This table contains calculated mean nearest-neighbour distance and surface energy for 9 films that contain silicon. Method: SevenNet-l3i5. Program: SevenNet.

| crystal | crystal structure | film | mean nearest-neighbour distance (Å) | surface energy (J/m²) |
|---|---|---|---|---|
| HfSiO4(110) | F-43m | 11.7 Å | 1.68 | 1.5 |
| WSiC2(11-20) | P6_3mc | 4.6 Å | 1.90 | 2.7 |
| TaSiC2(11-20) | R3m | 8.0 Å | 1.92 | 1.8 |
| NiRuSiGe(001) | P2_1 | 4.8 Å | 2.34 | 1.2 |
| NiPtSi2(110) | P4mm | 4.6 Å | 2.35 | 0.9 |
| Ni2Pd3PtSi3(010) | Amm2 | 5.3 Å | 2.37 | 1.6 |
| RuSi(001) | P2_13 | 11.7 Å | 2.42 | 1.8 |
| HfTiSi4(110) | F222 | 6.3 Å | 2.51 | 2.1 |
| WMo2Si2Ge4(001) | C2/m | 6.2 Å | 2.57 | 1.2 |

In this set, the mean nearest-neighbour distance shows no clear dependence on the surface energy. Across the table, the mean nearest-neighbour distance ranges from 1.68 Å for HfSiO4(110) to 2.57 Å for WMo2Si2Ge4(001).